Crystals of space group Fm-3m: maximum atomic spin moments

Values for maximum atomic spin moments of 8 crystals of space group Fm-3m come from PBEsol calculations run in FLEUR. Geometries come from an earlier relaxation with PBE. The mean atomic mass is not a computed result, it follows from the formula.

| crystal | mean atomic mass (u) | max. spin moment of an atom (μB) |
|---|---|---|
| Ba2GdSbO6 | 65 | 6.9 |
| Ba2MnMoO6 | 52 | 4.1 |
| Sr2MnFeO6 | 38 | 3.0 |
| FeNi3 | 58 | 2.9 |
| PrMg3 | 53 | 2.2 |
| PrCd3 | 120 | 2.2 |
| Co21Pt2B6 | 58 | 1.7 |
| TaFeGe2O6 | 48 | 0.9 |

I see no consistent link between the mean atomic mass and the maximum atomic spin moment in these data.